The table below lists 14 crystals of space group Cm that contain sulfur with their formation energy, band gap and volume per atom, all calculated with PBEsol in the unnamed code.

\begin{tabular}{lrrr}
\hline
crystal & formation energy (eV/atom) & band gap (eV) & volume per atom (Å³) \\
\hline
Na3Y3Se5S & -1.747 & 1.8 & 24.448 \\
Zn2SeS & -0.743 & 1.6 & 20.721 \\
Mg2ZnHgS4 & -0.914 & 1.2 & 20.623 \\
Zn2AlAgS3O & -0.965 & 1.0 & 17.718 \\
Mg3HgTeS3 & -0.989 & 0.9 & 25.395 \\
Zn3Ga3SbAs2S3 & -0.472 & 0.5 & 21.980 \\
ZnCd2Hg2S5 & -0.493 & 0.4 & 23.717 \\
Cu2HgSiSeS3 & -0.403 & 0.4 & 19.531 \\
Cd8Te6SeS & -0.419 & 0.4 & 32.075 \\
ZnCd2HgS4 & -0.497 & 0.3 & 21.879 \\
ZnAg2SnSe3S & -0.321 & 0.0 & 24.711 \\
Cd3Hg3Te3Se2S & -0.289 & 0.0 & 30.762 \\
TiNb2VS8 & -0.926 & 0.0 & 20.675 \\
Co3Ni3Sn4S4 & -0.446 & 0.0 & 15.309 \\
\hline
\end{tabular}

As a rule of thumb for this table, the larger the band gap, the lower the formation energy, although the trend is not strict. For Zn3Ga3SbAs2S3 against TiNb2VS8 it works the other way: the larger band gap belongs to Zn3Ga3SbAs2S3 (0.5 eV against 0.0 eV), but the formation energy of Zn3Ga3SbAs2S3 is higher (-0.472 eV/atom against -0.926 eV/atom). The same happens with Zn2SeS and Mg3HgTeS3. The band gap of Zn2SeS, at 1.6 eV, is larger than the 0.9 eV of Mg3HgTeS3, but the formation energy of Zn2SeS is higher, at -0.743 eV/atom against -0.989 eV/atom.

The band gaps from PBEsol are generally on the small side compared with measurements.